## Crystals of space group R3m that contain carbon: elastic constant C33 and lattice parameter c

Each of the 12 crystals of space group R3m that contain carbon in the table was calculated with r2SCAN using the unnamed plane-wave code, and the columns give their elastic constant C33 and lattice parameter c.

```
crystal   C33 (GPa)   c (Å)
WMoC          544.8  14.592
NbRuCN        308.5  14.863
TiSiC2        386.6  16.021
TaSiC2        403.4  16.576
NbVCS         324.6  16.993
TaVWC2        491.8  21.515
HfVMoC2       461.6  21.573
HfVWC2        489.8  21.664
TiNbMoC2      449.1  21.784
ZrVWC2        462.5  21.832
TaNbMoC2      480.4  22.104
ZrNbMoC2      428.7  22.377
```

No clear trend links the elastic constant C33 to the lattice parameter c among the entries listed. Of the crystals listed, WMoC has the highest elastic constant C33, 544.8 GPa, and NbRuCN the lowest, 308.5 GPa. The mean elastic constant C33 is 497.2 GPa for the 4 crystals that contain tungsten and 405.4 GPa for all other crystals in the table.